Crystals that contain iron compared by maximum atomic spin moment and degree of spin polarisation near the Fermi level

We calculated the maximum atomic spin moment and degree of spin polarisation near the Fermi level of 6 crystals that contain iron with PBEsol, using SIESTA, and collected the results in the table below. Before these calculations, all structures were relaxed with PBE.

| crystal | max. spin moment of an atom (μB) | degree of spin polarisation (%) |
|---|---|---|
| FeO (rock salt) | 3.63 | 99.6 |
| FeO (P4_2/mmc) | 2.26 | 39.2 |
| FeCoNi2 (P4/mmm) | 2.72 | 65.3 |
| Fe3Cu3Sn2 (P-6m2) | 2.47 | 1.7 |
| Fe2NiSn (Ama2) | 2.52 | 33.1 |
| Fe5Pt (Cmmm) | 2.71 | 52.4 |

For the maximum atomic spin moment, the range runs from 2.26 μB for FeO (P4_2/mmc) up to 3.63 μB for FeO (rock salt). Crystals with a larger maximum atomic spin moment tend to have a higher degree of spin polarisation near the Fermi level as well, though not in every case. One exception is Fe3Cu3Sn2 compared with FeO (P4_2/mmc): Fe3Cu3Sn2 has the larger maximum atomic spin moment of the two (2.47 μB against 2.26 μB), yet its degree of spin polarisation near the Fermi level is lower (1.7 % against 39.2 %).